# Computed effective hole mass and band gap for crystals of four elements

Here are 16 crystals of four elements, each with its effective hole mass and band gap. The numbers come from calculations with TPSS, run in VASP.

```
crystal      structure  hole mass (mₑ)  band gap (eV)
YScGaN3           P3m1           0.598          0.816
HfSi4GeN8          R3m           0.635          1.579
MgHgTeSe           R3m           0.121          0.373
BaCaTi2O6         Amm2           1.308          2.043
Cs3SbAsCl9        P3m1           1.231          2.652
Al2In4As3P3         Cm           0.142          0.687
AlGa2As2P        I-4m2           0.182          1.381
ZrHfTi6O16        Pmmm           2.276          2.007
Mg2GeSn2O8        C2/m           6.685          1.799
Rb2AgBiCl6       Fm-3m           0.445          1.918
ScTaGe2O6         Amm2           0.812          3.021
LuYSi2O7            C2           2.441          5.062
ZrIn2PbO6          R32           1.981          1.896
Al2GaInSb4       I-42m           0.099          0.634
ScTaPb2O6         Amm2           0.578          2.771
Al2In3BN6         P31m           0.317          0.682
```

Look down the table, and a pattern appears. A larger effective hole mass generally goes with a larger band gap. Mg2GeSn2O8 and ScTaGe2O6 break the pattern. The effective hole mass of Mg2GeSn2O8, 6.685 mₑ, is larger than the 0.812 mₑ of ScTaGe2O6. Even so, its band gap is smaller: 1.799 eV against 3.021 eV. LuYSi2O7 has the largest band gap in the table. The smallest belongs to MgHgTeSe. Crystals that contain oxygen number 7 here. They have a mean band gap of 2.657 eV, while the others have one of 1.191 eV.